A survey of Fermi velocity and elastic constant C13 in elemental crystals

For 7 elemental crystals we collect here the Fermi velocity and elastic constant C13, obtained from calculations with PBEsol in CP2K 2026.2.

```
crystal  structure  mean Fermi velocity (×10⁵ m/s)  C13 (GPa)
In          P6/mmm                          13.012         13
Sc             hcp                           2.430         30
In          I4/mmm                          15.028         46
Hf          P6/mmm                           3.521         46
Zr          P6/mmm                           3.403         51
Al        P6_3/mmc                          12.765         57
Ta          P6/mmm                           4.414         90
```

No clear connection between the elastic constant C13 and the Fermi velocity emerges from these data. In this set, no crystal exceeds In (I4/mmm) in Fermi velocity (15.028 ×10⁵ m/s), and none falls below Sc (2.430 ×10⁵ m/s).